Below you'll find maximum shift of a host atom, maximum atomic spin moment and outward shift of the neighbours of 6 point defects in crystals that contain tungsten, as calculated with PBEsol in GPAW 26.7.0.

| crystal | crystal structure | defect | max. shift of a host atom (Å) | max. spin moment of an atom (μB) | mean outward shift of neighbours (Å) |
|---|---|---|---|---|---|
| WPCl | – | P-on-Cl antisite, sheet, cell of 36 atoms | 0.047 | 0.09 | 0.0 |
| WTeSe | – | W vacancy, sheet, cell of 35 atoms | 0.088 | 0.11 | -0.1 |
| WO3 | ReO3 type | W vacancy, cell of 31 atoms | 0.026 | 0.52 | 0.0 |
| WSeS | – | W-on-S antisite, sheet, cell of 36 atoms | 0.094 | 1.16 | 0.0 |
| WMoO6 | P4mm | W vacancy, cell of 31 atoms | 0.306 | 1.19 | 0.0 |
| WMo2Se6 | – | Mo-on-Se antisite (next to 2 Mo and 1 W), sheet, cell of 27 atoms | 0.127 | 1.49 | 0.0 |

By and large, the maximum atomic spin moment is larger for crystals whose maximum shift of a host atom is larger. An exception shows up with the P-on-Cl antisite in WPCl, whose maximum shift of a host atom of 0.047 Å is larger than that of the W vacancy in WO3 (0.026 Å). Its maximum atomic spin moment, 0.09 μB, is nonetheless smaller than the 0.52 μB of the W vacancy in WO3. Of all entries, the Mo-on-Se antisite in WMo2Se6 shows the largest maximum atomic spin moment, 1.49 μB, and the P-on-Cl antisite in WPCl the smallest, 0.09 μB.